## Poisson's ratio and volume per atom of crystals that contain magnesium

The table lists Poisson's ratio and volume per atom for 19 crystals that contain magnesium. All values were calculated with MACE-MPA-0 in MACE 0.3.16.

```
crystal               Poisson's ratio  volume per atom (Å³)
CaMgS2 (R-3m)                   0.237                20.462
MgZnRh4O8 (F-43m)               0.383                11.585
Mg2TiGeO6 (C2/m)                0.351                 9.735
MgZrS3 (Cm)                     0.109                22.465
Mg5SeS4 (R3m)                   0.347                24.051
MgCdGe2As4 (I-4)                0.340                25.993
Mg3CuO4 (Pm-3m)                 0.248                 9.591
Mg2Zn2TeS3 (Amm2)               0.336                24.073
MgSnSeC (Aem2)                  0.319                20.729
MgSb2O6 (P-42_1m)               0.276                12.006
Mg2NiO3 (Immm)                  0.234                 9.611
MgSnTe2 (P4/mmm)                0.267                29.968
Mg3Cd4O7 (R3m)                  0.377                14.911
MgZnSe2 (P6_3mc)                0.321                25.499
Mg2Sn (antifluorite)            0.285                25.908
Mg2ZnHgO4 (P4mm)                0.350                11.830
MgMn5Ir2 (Amm2)                 0.256                13.496
Mg5SeS4 (Cm)                    0.347                24.047
PrMg3 (Fm-3m)                   0.223                25.412
```

No clear link between volume per atom and Poisson's ratio appears here. Split the table into the 4 crystals that contain zinc and the rest. The mean Poisson's ratio is 0.348 in the first group and 0.281 in the second. The Poisson's ratio ranges from 0.109 for MgZrS3 to 0.383 for MgZnRh4O8.